The table lists the maximum shift of a host atom and outward shift of the neighbours of 10 point defects in crystals that contain tin, calculated with PBEsol in GPAW.

| crystal | crystal structure | defect | max. shift of a host atom (Å) | mean outward shift of neighbours (Å) |
|---|---|---|---|---|
| Si3Ge2Sn | P3m1 | Ge-on-Si antisite (next to 1 Ge and 3 Sn), cell of 24 atoms | 0.041 | 0.032 |
| Sn3Se2S | P-3m1 | Sn vacancy (next to 6 Se), cell of 23 atoms | 0.099 | 0.019 |
| Si3Ge5Sn2 | Imm2 | Ge-on-Si antisite (site 1 of 2), cell of 30 atoms | 0.043 | 0.041 |
| CsRbSnI6 | F-43m | Rb-on-Cs antisite, cell of 36 atoms | 0.020 | -0.020 |
| SnBiSbTe4 | – | Bi-on-Sb antisite, sheet, cell of 28 atoms | 0.093 | 0.059 |
| Cu3AuSn2Bi2 | P3m1 | Sn-on-Au antisite, cell of 32 atoms | 0.145 | 0.097 |
| Si3Ge4Sn | P-43m | Sn vacancy, cell of 31 atoms | 0.334 | -0.334 |
| SiGe2Sn | P3m1 | Ge-on-Sn antisite (site 2 of 3), cell of 36 atoms | 0.155 | -0.138 |
| Nb4Co4Sn3Pb | P-43m | Nb vacancy (site 1 of 2), cell of 23 atoms | 0.028 | 0.024 |
| Si7Ge7Sn2 | C2 | Sn-on-Si antisite (next to 1 Ge and 3 Si), cell of 32 atoms | 0.189 | 0.170 |

The Sn vacancy in Si3Ge4Sn has the largest maximum shift of a host atom in the table, 0.334 Å. The Rb-on-Cs antisite in CsRbSnI6 has the smallest maximum shift of a host atom, 0.020 Å. Across this table, outward shift of the neighbours and maximum shift of a host atom vary without a clear connection.